### Volume per atom, formation energy and band gap of crystals that contain cadmium

Each row is one of 14 crystals that contain cadmium, with its volume per atom, formation energy and band gap as calculated with LDA in Quantum ESPRESSO 7.5.

| crystal | structure | volume per atom (Å³) | formation energy (eV/atom) | band gap (eV) |
|---|---|---|---|---|
| CdS | wurtzite | 23.98 | -0.67 | 1.0 |
| CdPbTe2 | P3m1 | 38.08 | -0.18 | 0.5 |
| CdHgSeS | R3m | 25.92 | -0.39 | 0.0 |
| CdS2 | Pa-3 | 20.06 | -0.46 | 1.0 |
| ZnCdSe2 | R3m | 24.30 | -0.57 | 0.6 |
| Cd6Te2SeS3 | P3m1 | 27.38 | -0.50 | 0.0 |
| ZnCdSe2 | P-4m2 | 24.21 | -0.58 | 0.7 |
| LiCdPtSn | F-43m | 16.60 | -0.52 | 0.0 |
| In2Cd3SiO8 | Cm | 12.49 | -1.66 | 0.2 |
| Zn3CdTe2SeS | P3m1 | 24.78 | -0.46 | 0.0 |
| ZnCdNi4O8 | F-43m | 9.90 | -1.17 | 0.0 |
| CdHg3S4 | P-43m | 24.49 | -0.34 | 0.0 |
| Ba3ZnCd2 | P-3m1 | 32.77 | -0.25 | 0.0 |
| CdNiO2 | P3m1 | 12.77 | -0.82 | 0.0 |

As a rough rule in this table, a larger volume per atom goes along with a higher formation energy, with some exceptions. One exception is ZnCdSe2 (R3m) against CdS2: ZnCdSe2 (R3m) has the larger volume per atom (24.30 Å³ against 20.06 Å³), yet its formation energy is lower, -0.57 eV/atom against -0.46 eV/atom. If you put Cd6Te2SeS3 next to CdHg3S4, you see the tendency fail again. The volume per atom of Cd6Te2SeS3 is larger (27.38 Å³ against 24.49 Å³), but its formation energy (-0.50 eV/atom) is lower than that of CdHg3S4 (-0.34 eV/atom). On average, the 3 crystals that contain oxygen come to a volume per atom of 11.72 Å³, while the remaining crystals average 25.69 Å³. If we look down the volume per atom column, CdPbTe2 has the largest volume per atom, 38.08 Å³, while ZnCdNi4O8 has the smallest volume per atom, 9.90 Å³.

Calculated with LDA, band gaps usually fall short of the measured ones.